### Density, refractive index and volume per atom of crystals that contain bromine: calculated values

The table lists the calculated density, refractive index and volume per atom of 10 crystals that contain bromine. All values were obtained with r2SCAN in the unnamed plane-wave code.

```
crystal             density (g/cm³)  long-wavelength refractive index  volume per atom (Å³)
Cs2BrCl (P4/mmm)               4.16                               1.7                38.068
KBr (rock salt)                2.74                               1.6                36.083
K4Br3Cl (Im-3m)                2.95                               1.6                30.340
Ag2BrCl (P-4m2)                4.81                               1.9                28.583
Ag4BrCl3 (P-43m)               4.63                               1.9                27.692
Ag4Br3Cl (Pm-3m)               6.24                               2.2                23.517
Ac2AsH2Br (P-3m1)              7.30                               2.6                23.160
Ac4AsPH4Br2 (C2/m)             7.13                               2.6                22.856
Ac2PH2Br (P-3m1)               6.96                               2.5                22.542
Rb2IBrO6 (R3m)                 4.26                               1.7                18.468
```

Ordering the crystals by refractive index shows that the density is generally higher where the refractive index is higher. The mean refractive index is 2.6 among the 3 crystals that contain actinium and 1.8 among the others.